I computed the Poisson's ratio, Young's modulus and elastic constant C13 of 11 crystals of space group P4/mmm at the PET-OMAD-S level with UPET 0.3.1, and the table below summarizes the values.

```
crystal	Poisson's ratio	Young's modulus (GPa)	C13 (GPa)
Ta2PtW	0.3625	205.2	225.93
TaCo2Ir	0.2619	402.4	184.33
GaPt6Bi	0.3948	124.1	166.84
CuAu	0.3791	112.2	140.92
Ti5Ru4W	0.3109	228.5	120.26
CuAg	0.3554	113.6	118.87
Sc2AlInN4	0.2262	318.4	116.87
TiGa2Ag	0.3249	112.0	89.73
LiAs	0.3410	56.4	30.40
NaLiSc2Te4	0.2619	71.3	19.31
RbKH2	0.2198	24.0	6.06
```

TaCo2Ir has the highest Young's modulus in the table, at 402.4 GPa, while the lowest Young's modulus, 24.0 GPa, belongs to RbKH2. Crystals with a higher elastic constant C13 tend to have a higher Young's modulus as well, although the trend is not without exceptions. The tendency does not hold for GaPt6Bi and Sc2AlInN4. The elastic constant C13 of GaPt6Bi is higher (166.84 GPa, against 116.87 GPa for Sc2AlInN4). Its Young's modulus is lower (124.1 GPa, against 318.4 GPa).